**Computed mean nearest-neighbour distance and elastic constant C12 for crystals that contain iodine**

Table 1 lists the mean nearest-neighbour distance and elastic constant C12 of 10 crystals that contain iodine. I calculated all values with PBE in GPAW.

```
crystal                    mean nearest-neighbour distance (Å)  C12 (GPa)
Ag3SI (R3)                                              2.6581         39
Sc2PI3 (P4/mmm)                                         2.8326         24
Na3ICl2 (P-3m1)                                         2.9496         13
Cs2TeI6 (Fm-3m)                                         3.2623          5
Sr2TlAsI2 (P-6m2)                                       3.3433         17
RbPbI3 (cubic perovskite)                               3.4570          5
CsK3I2Br2 (I4/mmm)                                      3.4688          3
TlI (CsCl type)                                         3.7051          9
Rb2IBr (P4/mmm)                                         3.7365          4
Cs2IBr (P4/mmm)                                         3.8960          4
```

Crystals with a higher elastic constant C12 tend to have a smaller mean nearest-neighbour distance, although the trend is not strict. This does not hold for TlI and Cs2TeI6. Although TlI has the higher elastic constant C12 (9 GPa against 5 GPa), its mean nearest-neighbour distance (3.7051 Å) is larger than that of Cs2TeI6 (3.2623 Å). The mean nearest-neighbour distance ranges from 2.6581 Å for Ag3SI to 3.8960 Å for Cs2IBr.